## Films that contain molybdenum: work function and density of states near the Fermi level

The work function and density of states near the Fermi level of 14 films that contain molybdenum are shown below. They were computed with GPAW at the PBEsol level.

```
crystal	crystal structure	film	work function (eV)	DOS within 0.2 eV of the Fermi level (states/eV per atom)
WMoSi4(110)	Imma	5.9 Å	4.9	0.458
ZrMoP(10-10)	P-62m	17.9 Å	3.8	0.520
MoB2(11-20)	P6/mmm	13.6 Å	5.3	0.525
Mo5P2C3(11-20)	–	7 Å, P at the surface	4.6	0.565
HfMoN2(11-20)	P-6m2	7.4 Å	4.0	0.673
TaW2Mo(010)	–	9 Å, Ta at the surface	4.9	0.706
MoGe2(001)	I4/mmm	8.2 Å	4.5	0.709
Nb2WMo2(10-11)	R-3m	11.3 Å	3.5	0.778
PdPt3Mo2(110)	Pmm2	4.5 Å	5.2	0.845
MoAs(001)	Pnma	9.6 Å	4.7	0.852
CdMo6Sn(0001)	–	9 Å, Cd at the surface	5.0	0.908
Ag2Mo9(111)	–	10 Å, Ag at the surface	4.2	0.921
W2Mo5(100)	C2/m	9.4 Å	4.1	0.929
VCo2MoSi2(100)	Pmn2_1	7.1 Å	4.8	1.049
```

The work function of MoB2(11-20) is 5.3 eV. This is the largest value in the table. The work function of Nb2WMo2(10-11) is the smallest, at 3.5 eV. In this table, the density of states near the Fermi level and the work function show no clear relation. ZrMoP(10-10) and MoB2(11-20) show how the work function can differ at a similar density of states near the Fermi level. The density of states near the Fermi level is 0.520 states/eV per atom and 0.525 states/eV per atom. The work function is 3.8 eV and 5.3 eV.